## Films that contain selenium: band gap, ionisation energy and electron affinity

Here are band gap, ionisation energy and electron affinity for 10 films that contain selenium. None of these are measured. They were calculated with PBE+D3(BJ) in CP2K. Geometry: relaxed with PBE before the calculations shown here.

```
crystal	crystal structure	film	band gap (eV)	ionisation energy (eV)	electron affinity (eV)
ZnCdSe2(11-20)	P3m1	6.3 Å	1.91	5.89	3.98
Zn2CdSe3(11-20)	P3m1	8.3 Å	1.63	5.77	4.14
ZnHgSe2(11-20)	P3m1	6.3 Å	1.46	5.74	4.28
ZnCdTeSe(11-20)	P3m1	4.3 Å	2.48	5.61	3.13
Bi2Se3(100)	Pnma	11.7 Å	1.01	5.36	4.35
Cs2SeC2SN2(100)	–	8 Å, Se at the surface	3.80	5.27	1.47
Zn5TeSe2S2(100)	I-4m2	4.0 Å	1.79	5.22	3.43
CdHg4TeSe4(010)	Imm2	6.7 Å	0.64	5.16	4.52
Ga4CdAs4Se(11-20)	R3m	8.2 Å	1.15	5.12	3.97
Cu2GeSe3(100)	Imm2	4.0 Å	0.65	4.76	4.11
```

Sort the crystals by band gap. The electron affinity then mostly falls along the list. So a larger band gap tends to go with a smaller electron affinity. Compare Zn2CdSe3(11-20) with Ga4CdAs4Se(11-20). Zn2CdSe3(11-20) has the larger band gap: 1.63 eV against 1.15 eV. Its electron affinity is larger, though: 4.14 eV against 3.97 eV. The largest band gap in the table belongs to Cs2SeC2SN2(100). The smallest belongs to CdHg4TeSe4(010).